The table lists the defect formation energy and gap between filled and empty levels of 10 aluminium vacancies in crystals that contain nitrogen. We calculate all values with PBEsol in VASP 6.6.1.

| crystal | crystal structure | defect | defect formation energy (eV) | gap between filled and empty levels (eV) |
|---|---|---|---|---|
| AlGa2N3 | I-4m2 | Al vacancy, cell of 29 atoms | 9.322 | 0.427 |
| Al2GaN3 | Cm | Al vacancy (site 4 of 4), cell of 35 atoms | 9.498 | 0.274 |
| InAlN2 | I-42d | Al vacancy, cell of 31 atoms | 9.645 | 0.262 |
| GaAlN2 | P3m1 | Al vacancy, cell of 35 atoms | 9.402 | 0.210 |
| YScAl4N6 | Cm | Al vacancy (site 2 of 2), cell of 35 atoms | 9.200 | 0.205 |
| Al2Ga2InN5 | Cm | Al vacancy (site 2 of 2), cell of 29 atoms | 9.233 | 0.194 |
| AlN | – | Al vacancy, sheet, cell of 31 atoms | 8.372 | 0.000 |
| Al2Ga3InN6 | Cm | Al vacancy (site 1 of 2), cell of 35 atoms | 9.131 | 0.000 |
| Sc3AlN4 | Pmmm | Al vacancy, +0.75% biaxial strain in the (100) plane, cell of 31 atoms | 7.368 | 0.000 |
| Al4GaInN6 | Cm | Al vacancy (site 4 of 4), cell of 35 atoms | 9.222 | 0.000 |

The defect formation energy and the gap between filled and empty levels follow a common trend: where the defect formation energy is higher, the gap between filled and empty levels is usually larger too. One exception is the Al vacancy in InAlN2: its defect formation energy is higher than that of the Al vacancy in AlGa2N3 (9.645 eV against 9.322 eV), yet its gap between filled and empty levels is smaller (0.262 eV against 0.427 eV). With almost equal defect formation energy, 9.200 eV for the Al vacancy in YScAl4N6 and 9.131 eV for the Al vacancy in Al2Ga3InN6, the two crystals still differ clearly in gap between filled and empty levels: 0.205 eV against 0.000 eV. The defects carry no charge, and we compute their energies with the pure elements as the reservoir for exchanged atoms.